### Calculated density of states near the Fermi level and work function of films that contain vanadium

The following values are calculated, not measured: density of states near the Fermi level and work function for 14 films that contain vanadium, obtained with PBEsol in GPAW. Structural relaxation was carried out separately, with PBE, prior to these calculations.

\begin{tabular}{lrrrr}
\hline
crystal & crystal structure & film & DOS within 0.2 eV of the Fermi level (states/eV per atom) & work function (eV) \\
\hline
NbVC2(110) & P4/mmm & 8.7 Å & 0.6 & 3.947 \\
VN(11-20) & WC type & 5.5 Å & 0.8 & 4.120 \\
Ta4V2C3(10-10) & – & 8 Å, V at the surface & 0.7 & 3.438 \\
TaVC2(10-10) & R-3m & 5.3 Å & 0.5 & 4.355 \\
VPt2(001) & Immm & 16.8 Å & 1.0 & 5.295 \\
VB(001) & Cmcm & 5.9 Å & 0.5 & 4.060 \\
VMoH(010) & Cm & 7.9 Å & 0.6 & 4.070 \\
TaVSe4(010) & Cmmm & 8.9 Å & 0.7 & 5.075 \\
Nb2VCN2(001) & I4/mmm & 6.7 Å & 0.6 & 3.182 \\
VSi2(0001) & P6\_222 & 10.6 Å & 0.9 & 4.221 \\
VP(10-10) & NiAs type & 13.6 Å & 0.9 & 4.838 \\
VO2(100) & P4\_2/mnm & 4.6 Å & 0.4 & 5.544 \\
TaVC(11-20) & P3m1 & 6.1 Å & 1.0 & 3.666 \\
VB2(11-20) & P6/mmm & 4.5 Å & 0.5 & 5.448 \\
\hline
\end{tabular}

The density of states near the Fermi level does not follow the work function in any recognisable pattern here. With work functions of 4.120 eV and 4.060 eV, VN(11-20) and VB(001) hardly differ in this respect, whereas their densities of states near the Fermi level of 0.8 states/eV per atom and 0.5 states/eV per atom do. Of the crystals listed, 5 contain carbon. Their mean work function is 3.718 eV, while the others have a mean of 4.741 eV. Of the crystals listed, VO2(100) has the largest work function, at 5.544 eV, while Nb2VCN2(001) has the smallest, at 3.182 eV.